Data brief: elastic constant C44, elastic constant C13 and elastic constant C33 of crystals of space group P-4m2

This brief covers 6 crystals of space group P-4m2. Their elastic constant C44, elastic constant C13 and elastic constant C33 were calculated with WC, run in GPAW. Mean atomic masses are taken from the formulae, not from the calculations.

```
crystal  C44 (GPa)  mean atomic mass (u)  C13 (GPa)  C33 (GPa)
GaBP2        95.98                    36      75.84      230.0
Si3Ge        70.78                    39      58.38      146.6
AlInAs2      42.21                    73      50.29       90.7
Al2SbAs      42.56                    63      47.01       92.5
GaAlSb2      37.96                    85      39.84       81.4
InAlSb2      31.91                    96      38.17       70.1
```

Sorted by mean atomic mass, the crystals fall in exactly the reverse of their order by elastic constant C44, without exception.